The table below lists the Poisson's ratio and Young's modulus of 20 crystals that contain palladium, as I calculated them with MACE-MPA-0 in MACE.

| crystal | structure | Poisson's ratio | Young's modulus (GPa) |
|---|---|---|---|
| MnCo5Pd2 | I4/mmm | 0.280 | 217.0 |
| Co5NiPd | Cm | 0.286 | 248.3 |
| Fe2Ni4PdPt | Pmm2 | 0.303 | 236.3 |
| Mg2ZnPd | P4/mmm | 0.305 | 76.9 |
| FeNiPdPt | P4/mmm | 0.306 | 231.9 |
| Pd2RhIr | C2/m | 0.308 | 274.1 |
| MnCoPdPt | Pmm2 | 0.308 | 204.9 |
| FeNiPdPt | Pmmm | 0.312 | 218.3 |
| Al3Pd3PtGe | R3 | 0.326 | 146.5 |
| NiPdIr2Ge4 | Pm | 0.330 | 150.2 |
| PdSe2 | Pa-3 | 0.338 | 66.9 |
| GaNiPdAs | Pmn2_1 | 0.344 | 95.9 |
| NiPd5Sn8 | P1 | 0.346 | 80.4 |
| PdO2 | I4_1/amd | 0.349 | 117.6 |
| Ti2PdPt | Pmm2 | 0.390 | 110.7 |
| PdPtS2 | I4_122 | 0.390 | 71.0 |
| Ni2PdPt3Si3 | Amm2 | 0.400 | 95.1 |
| AgPd2Sn | Heusler | 0.417 | 54.3 |
| Co3PdRuSi10 | Imm2 | 0.421 | 79.2 |
| NiPdRu2Si2 | P-6m2 | 0.427 | 112.2 |

No crystal here has a Poisson's ratio above that of NiPdRu2Si2 (0.427) or below that of MnCo5Pd2 (0.280). In most pairs of crystals, the one with the higher Young's modulus has the lower Poisson's ratio. One deviation concerns NiPdRu2Si2 and PdSe2: with 112.2 GPa against 66.9 GPa, NiPdRu2Si2 has the higher Young's modulus, yet its Poisson's ratio, 0.427, is higher than the 0.338 of PdSe2.